## Density of states near the Fermi level and maximum atomic spin moment for a set of crystals with the rock-salt structure

The table lists density of states near the Fermi level and maximum atomic spin moment for 9 crystals with the rock-salt structure. All values were calculated with PBEsol in PySCF 2.15.1.

| crystal | DOS within 0.2 eV of the Fermi level (states/eV per atom) | max. spin moment of an atom (μB) |
|---|---|---|
| PrO | 4.16 | 2.72 |
| TbS | 1.52 | 6.55 |
| MnO | 0.46 | 4.55 |
| FeO | 0.61 | 3.72 |
| GdP | 0.13 | 7.06 |
| GdAs | 0.13 | 6.98 |
| SmBi | 1.61 | 5.71 |
| ErP | 7.04 | 2.80 |
| EuO | 0.48 | 7.11 |

On the whole, maximum atomic spin moment runs against density of states near the Fermi level: where the density of states near the Fermi level is higher, the maximum atomic spin moment tends to be smaller. TbS and MnO go against this: TbS has the higher density of states near the Fermi level of the two (1.52 states/eV per atom against 0.46 states/eV per atom), yet its maximum atomic spin moment is larger, 6.55 μB against 4.55 μB. SmBi and FeO are another exception. SmBi has the higher density of states near the Fermi level (1.61 states/eV per atom against 0.61 states/eV per atom), yet its maximum atomic spin moment is larger, at 5.71 μB compared with 3.72 μB.